Listed here are minimum direct gaps for 20 crystals that contain gallium. The values were obtained from calculations with HSE06 in VASP. The calculations were performed on structures relaxed in advance with PBEsol. Unlike the other columns, the mean atomic mass follows from the formula alone.

| crystal | structure | mean atomic mass (u) | minimum direct gap (eV) |
|---|---|---|---|
| ScGaP2O8 | P-4 | 25 | 6.87 |
| GaAlN2 | R3m | 31 | 3.89 |
| Sc5GaN6 | P-6m2 | 32 | 2.62 |
| AlGa3O6 | Cm | 33 | 4.74 |
| Sc2AlGa3PN5 | P3 | 36 | 3.45 |
| ScGaN2 | Pmc2_1 | 36 | 3.73 |
| Y2AlGaO6 | R3 | 37 | 6.36 |
| MgGa4CdO8 | F-43m | 39 | 4.00 |
| ScGa2InO6 | P-3m1 | 40 | 3.97 |
| Rb4NbGaF12 | P-3m1 | 41 | 5.28 |
| Y2ScGaN4 | R3m | 44 | 2.44 |
| Sr3NbGaO7 | I4mm | 45 | 2.23 |
| GaInN2 | P3m1 | 53 | 1.44 |
| GaIn3N4 | P-43m | 59 | 1.00 |
| GaIn5N6 | P3m1 | 61 | 0.89 |
| AlGa5As6 | P3m1 | 69 | 1.49 |
| Ga2AgAuS4 | P222_1 | 72 | 1.55 |
| Cs2Ga2Br3Cl3 | Fmm2 | 75 | 2.32 |
| Ga2In2As3P | Pm | 78 | 1.03 |
| SrTiGaIr | F-43m | 99 | 1.57 |

Crystals with a larger minimum direct gap mostly have a lower mean atomic mass. An exception is seen for Rb4NbGaF12 and Sc5GaN6: Rb4NbGaF12 has the larger minimum direct gap of the two (5.28 eV against 2.62 eV), yet its mean atomic mass is higher (41 u against 32 u). Against the tendency as well, a mean atomic mass of 37 u is computed for Y2AlGaO6, which is higher than the 31 u of GaAlN2, although the minimum direct gap of Y2AlGaO6 (6.36 eV) is larger than that of GaAlN2 (3.89 eV). Of the listed crystals, ScGaP2O8 has the largest minimum direct gap, at 6.87 eV, and GaIn5N6 the smallest, at 0.89 eV. The mean minimum direct gap is 4.70 eV for the 6 crystals that contain oxygen and 2.34 eV for all others.